We computed the density of states near the Fermi level, Fermi velocity, maximum atomic spin moment and degree of spin polarisation near the Fermi level of 6 crystals of two elements at the RPBE level in PySCF 2.15.1, and the table gathers the values. The geometries used throughout were relaxed beforehand with LDA, a different method from the one used for the properties.

```
crystal             DOS within 0.2 eV of the Fermi level (states/eV per atom)  mean Fermi velocity (×10⁵ m/s)  max. spin moment of an atom (μB)  degree of spin polarisation (%)
TmHg (CsCl type)                                                          3.9                           0.973                               1.5                             86.9
TmCd (CsCl type)                                                          3.9                           0.932                               1.5                             84.3
TmZn (CsCl type)                                                          3.5                           0.861                               1.6                             80.7
TmMg (CsCl type)                                                          4.0                           0.928                               1.6                             76.5
CeTe (zinc blende)                                                        2.6                           0.990                               1.9                             75.8
CeTe (rock salt)                                                          4.1                           0.826                               0.7                             50.0
```

On the whole, the maximum atomic spin moment falls as the density of states near the Fermi level rises. Compare TmMg and TmHg. TmMg has the higher density of states near the Fermi level, 4.0 states/eV per atom against 3.9 states/eV per atom, yet the maximum atomic spin moment of TmMg, at 1.6 μB, is larger than the 1.5 μB of TmHg. The density of states near the Fermi level is highest for CeTe (rock salt) (4.1 states/eV per atom) and lowest for CeTe (zinc blende) (2.6 states/eV per atom).